**Effective hole mass and effective electron mass of sheets that contain selenium**

The table below lists the effective hole mass and effective electron mass of 12 sheets that contain selenium, calculated with r2SCAN in VASP. The relaxation of the structures was carried out with PBE+D3(BJ), before the calculations reported here.

| crystal | form | hole mass (mₑ) | electron mass (mₑ) |
|---|---|---|---|
| MgIn2Se4 | single layer | 1.151 | 0.2 |
| ScSbTeSe2 | single layer | 0.288 | 0.2 |
| WSeS | 3 layers | 0.653 | 0.6 |
| SnSe2 | single layer | 0.382 | 0.3 |
| WMoSe4 | 3 layers | 0.895 | 0.7 |
| MoSe2 | 4 layers | 0.845 | 0.7 |
| Zr2Hf2Se3S5 | single layer | 0.221 | 0.4 |
| Sn3Se4S2 | single layer | 0.828 | 0.3 |
| Mo2SeS3 | single layer | 0.593 | 0.5 |
| As2Se3 | 3 layers | 0.381 | 0.7 |
| GeSn2Se6 | 2 layers | 0.322 | 0.3 |
| ZrSe2 | 3 layers | 0.200 | 0.4 |

In this table, the effective hole mass and the effective electron mass show no clear relation. Although the effective hole mass of SnSe2 (0.382 mₑ) is close to that of As2Se3 (0.381 mₑ), their effective electron mass differs clearly, 0.3 mₑ for SnSe2 and 0.7 mₑ for As2Se3. Splitting the table helps here: 3 crystals contain molybdenum, with a mean effective hole mass of 0.778 mₑ, while the other crystals average 0.492 mₑ. MgIn2Se4 has the largest effective hole mass in the table, 1.151 mₑ, and ZrSe2 the smallest, 0.200 mₑ.